Listed here are density of states near the Fermi level and lattice parameter a for 11 crystals with the rock-salt structure. The values were obtained from calculations with TPSS in VASP. The mean atomic mass was obtained from the formula, not from the calculations.

| crystal | DOS within 0.2 eV of the Fermi level (states/eV per atom) | a (Å) | mean atomic mass (u) |
|---|---|---|---|
| TaGe | 0.62 | 5.23 | 126.8 |
| LaO | 0.49 | 5.14 | 77.5 |
| ZrC | 0.15 | 4.71 | 51.6 |
| YS | 0.45 | 5.52 | 60.5 |
| YSb | 0.14 | 6.19 | 105.3 |
| LaSb | 0.14 | 6.53 | 130.3 |
| GaP | 0.54 | 5.13 | 50.3 |
| CeN | 1.20 | 5.03 | 77.1 |
| TaB | 0.18 | 4.58 | 95.9 |
| YSe | 0.50 | 5.76 | 83.9 |
| YO | 0.40 | 4.80 | 52.5 |

No clear relation between the mean atomic mass and the density of states near the Fermi level is seen in this table. Values of density of states near the Fermi level of 0.49 states/eV per atom for LaO and 1.20 states/eV per atom for CeN are found, despite nearly equal values of mean atomic mass of 77.5 u and 77.1 u. The density of states near the Fermi level increases steadily down the group in the series YO 0.40 states/eV per atom, YS 0.45 states/eV per atom, YSe 0.50 states/eV per atom, in which only one element is varied.